The table below lists the minimum optical phonon frequency and elastic constant C13 of 10 crystals that contain titanium. All values were calculated with MACE-MPA-0 using MACE.

| crystal | structure | min. optical phonon at Γ (cm⁻¹) | C13 (GPa) |
|---|---|---|---|
| TiNb2CN2 | P-3m1 | 71 | 219.1 |
| TiNb4N5 | I4/mmm | 46 | 169.0 |
| TiNbSi4 | I4/mmm | −126 | 122.8 |
| HfTiNb2O8 | I-42m | 44 | 118.7 |
| Sr2TiCrO6 | P4/mmm | −44 | 102.6 |
| TiWSi4 | P4/nmm | 87 | 94.4 |
| TiFe2BiO6 | R3 | 104 | 87.7 |
| CeTiS2 | R-3m | 120 | 72.6 |
| LiTiO3 | P4mm | 175 | 62.9 |
| TiO2 | P3_221 | 75 | 23.5 |

If we compare the elastic constant C13 with the minimum optical phonon frequency, we see a general tendency for a higher elastic constant C13 to come with a lower minimum optical phonon frequency. An exception is TiNb2CN2. Its elastic constant C13 (219.1 GPa) is higher than that of Sr2TiCrO6 (102.6 GPa), while its minimum optical phonon frequency (71 cm⁻¹) is higher than that of Sr2TiCrO6 (−44 cm⁻¹).

A further exception is TiFe2BiO6 compared with TiO2: its elastic constant C13 is higher (87.7 GPa against 23.5 GPa), yet its minimum optical phonon frequency is higher (104 cm⁻¹ against 75 cm⁻¹). The elastic constant C13 ranges from 23.5 GPa for TiO2 to 219.1 GPa for TiNb2CN2. On average, the elastic constant C13 is 157.4 GPa for the 4 crystals that contain niobium and 74.0 GPa for the rest.

A negative entry in this phonon table should be read as an imaginary frequency. Where such a frequency appears, the structure is not stable in the form shown. These results do not establish that each crystal can be made. A few of them exist only as entries on paper.